Ionisation energy, band gap and electron affinity of films with (110) faces

For 6 films with (110) faces, the ionisation energy, band gap and electron affinity below were calculated with PBE+D3 in GPAW. Structure relaxation was done separately, with LDA.

| crystal | crystal structure | film | ionisation energy (eV) | band gap (eV) | electron affinity (eV) |
|---|---|---|---|---|---|
| B5P3N2(110) | – | 8 Å, N at the surface | 5.013 | 0.48 | 4.53 |
| InAs(110) | zinc blende | 4.3 Å | 5.038 | 1.51 | 3.53 |
| InP(110) | zinc blende | 12.4 Å | 5.112 | 1.23 | 3.88 |
| B5As2P3(110) | – | 8 Å, As at the surface | 5.176 | 0.37 | 4.81 |
| LiSi2N3(110) | Cmc2_1 | 9.1 Å | 5.489 | 3.66 | 1.83 |
| BP(110) | – | 8 Å, P at the surface | 5.636 | 0.46 | 5.18 |

As a rule, a larger band gap goes with a smaller electron affinity in this table. BP(110) runs against this: its band gap is larger than that of B5As2P3(110) (0.46 eV against 0.37 eV), but its electron affinity is larger (5.18 eV against 4.81 eV). The band gap is largest for LiSi2N3(110) (3.66 eV) and smallest for B5As2P3(110) (0.37 eV). Mean band gap: 0.44 eV for the 3 crystals that contain boron, 2.13 eV for the rest.